## Surface energy and mean nearest-neighbour distance of films that contain nitrogen

For 15 films that contain nitrogen, we calculated surface energy and mean nearest-neighbour distance with MACE-MPA-0 in MACE 0.3.16. The results are in the table.

```
crystal         crystal structure    film  surface energy (J/m²)  mean nearest-neighbour distance (Å)
GeSnN2(010)                  Ima2   3.8 Å                    0.8                                1.883
Ti2NbN3(001)                 Immm   4.6 Å                    2.6                                2.106
InN(11-20)               wurtzite   5.3 Å                    1.4                                2.125
TaVN2(100)                   Imm2   4.3 Å                    2.1                                2.023
YScAlN3(11-20)               P3m1   7.9 Å                    1.9                                2.076
TaNbN(100)                 P4/nmm   4.7 Å                    2.1                                2.059
ScAlN2(11-20)                R-3m   7.6 Å                    2.4                                2.044
TaN(10-10)                  P-62m  10.6 Å                    2.7                                2.005
TaNbCN(11-20)                P3m1   6.0 Å                    2.4                                2.113
Hf4N3(11-20)                  R3m   8.0 Å                    2.0                                2.138
HfNbCN(11-20)                 R3m   4.7 Å                    2.7                                2.169
La4Se3N2(100)                Pnnm  14.4 Å                    0.9                                2.548
Ti4CN(100)                   C2/m   8.9 Å                    2.0                                2.071
TaWN2(100)                   Imm2   5.8 Å                    2.2                                2.058
Sr2InSbN4(100)               C2/m  17.4 Å                    1.2                                2.314
```

With 2.125 Å and 2.113 Å, InN(11-20) and TaNbCN(11-20) are nearly equal in mean nearest-neighbour distance. Their surface energy is not: 1.4 J/m² versus 2.4 J/m². Sorted by mean nearest-neighbour distance, the crystals show no clear pattern in surface energy. The 4 crystals that contain niobium have a mean surface energy of 2.5 J/m². For the others, the mean is 1.8 J/m².